The table lists the volume per atom and density of 10 crystals of space group I4/mmm, calculated with r2SCAN+D3(BJ) in VASP.

```
crystal	volume per atom (Å³)	density (g/cm³)
Si2Sn	18.982	5.10
SrGa4	20.561	5.92
Ba2PbO4	17.615	7.35
Ba2SnO4	16.308	6.65
Hf2Te2C	25.765	8.05
BiI2	34.781	7.36
CuBi2O4	13.603	9.51
Ca3Cu2Cl2O4	14.093	4.09
WGe2	14.854	12.26
Br	28.485	4.66
```

No clear relation between volume per atom and density is apparent in this table. The relation used throughout is that density equals the mean atomic mass over the volume per atom, where u and Å³ are converted to g/cm³ by the factor 1.6605.